# A computational survey of elastic constant C12, elastic constant C11 and maximum zone-centre phonon frequency without LO shift in crystals of two elements

This table collects EAM results for the elastic constant C12, elastic constant C11 and maximum zone-centre phonon frequency without LO shift of 9 crystals of two elements. I performed the calculations with LAMMPS. Note on the mass column: these values follow from the formulas and were not computed.

```
crystal   structure  C12 (GPa)  C11 (GPa)  max. phonon at Γ, no LO shift (cm⁻¹)  mean atomic mass (u)
TiAg3    Cu3Au type      99.42      129.2                                 222.5                  92.9
Zr2Ti3         R-3m      84.41      171.8                                 239.1                  65.2
FeNi9         P-6m2     139.64      284.3                                 305.5                  58.4
TaCo3    Cu3Au type     193.02      289.8                                 285.3                  89.4
Zr2Ta          P3m1     105.33      205.6                                 204.1                 121.1
AuPd      CsCl type     168.06      155.3                                 146.7                 151.7
TiPd5         F-43m     140.33      207.0                                 319.8                  96.7
Fe3Pd2       I4/mmm     153.69      210.4                                 269.9                  76.1
CoAg         P4/nmm      82.19      209.4                                 256.7                  83.4
```

A higher elastic constant C11 mostly goes along with a higher maximum zone-centre phonon frequency without LO shift in this set. Compare TaCo3 and TiPd5. The elastic constant C11 of TaCo3 is higher (289.8 GPa against 207.0 GPa), but its maximum zone-centre phonon frequency without LO shift is lower (285.3 cm⁻¹ against 319.8 cm⁻¹), contrary to the tendency. I find a similar elastic constant C11 for Zr2Ta and TiPd5, 205.6 GPa against 207.0 GPa, while the maximum zone-centre phonon frequency without LO shift separates them clearly, 204.1 cm⁻¹ against 319.8 cm⁻¹.